Below are the elastic constant C11 and Debye temperature of 12 crystals of space group P4/mmm. All values were calculated at the PBEsol level with GPAW 26.7.0.

| crystal | C11 (GPa) | elastic Debye temperature (K) |
|---|---|---|
| Mg4SiGe | 110.0 | 486.1 |
| MgPd | 148.6 | 311.4 |
| SrPbO2 | 158.7 | 318.4 |
| CdPd | 184.6 | 264.5 |
| BaPdO2 | 255.4 | 377.1 |
| TaNbGa6 | 260.9 | 423.8 |
| TiTaAl2 | 288.4 | 410.0 |
| La2ScAlO6 | 347.0 | 623.3 |
| BaTaNO2 | 387.8 | 535.0 |
| ScAlN2 | 489.9 | 1001.5 |
| NiIr | 509.4 | 424.1 |
| HfNbC2 | 552.9 | 652.6 |

The Debye temperature and the elastic constant C11 broadly rise together. Crystals with a higher Debye temperature mostly also have a higher elastic constant C11. One departure from the trend: Mg4SiGe has a higher Debye temperature than BaPdO2 (486.1 K versus 377.1 K), while its elastic constant C11 is lower (110.0 GPa versus 255.4 GPa). The 3 crystals that contain palladium have a mean elastic constant C11 of 196.2 GPa, against 345.0 GPa for the others. Mg4SiGe shows the lowest elastic constant C11 (110.0 GPa), and HfNbC2 the highest (552.9 GPa).